### The minimum direct gaps of crystals that contain nitrogen

We calculated the minimum direct gaps of 14 crystals that contain nitrogen with LDA in SIESTA. The table reports the results. A separate relaxation with PBEsol supplied the crystal structures. Unlike the other columns, the mean atomic mass requires no calculation beyond the formula.

```
crystal          mean atomic mass (u)  minimum direct gap (eV)
Ga2In3N5 (Cm)                   55.39                    0.277
Si2PbN4 (Pm)                    45.63                    0.878
Sc3In5N8 (Cmm2)                 51.31                    1.065
Sc3V3N8 (P-6)                   28.55                    1.116
Ta3N5 (Cmcm)                    76.61                    1.324
Ga5InN6 (R3)                    45.62                    1.497
HfGe2N4 (Cc)                    54.25                    1.506
Sc2AlN3 (P-3m1)                 26.49                    1.719
BC2N (P222_1)                   12.21                    2.132
KLi3H8N4 (I-4)                   7.75                    2.170
Al3Ga2N5 (R3m)                  29.04                    3.053
GaAlN2 (Pmc2_1)                 31.18                    3.161
Si2CN4 (Aea2)                   17.74                    4.163
Si3N4 (P6_3/m)                  20.04                    4.247
```

The minimum direct gap is largest for Si3N4 (4.247 eV). It is smallest for Ga2In3N5 (0.277 eV). As a rule, a larger minimum direct gap goes with a lower mean atomic mass, though the rule need not hold for every pair. Compare Ta3N5 with Si2PbN4. The minimum direct gap is 1.324 eV for Ta3N5 and 0.878 eV for Si2PbN4. The mean atomic mass, however, is 76.61 u for Ta3N5 and 45.63 u for Si2PbN4, so it is higher for Ta3N5. Of the crystals in the table, 3 contain indium. Their minimum direct gap averages 0.946 eV, against 2.315 eV for the others.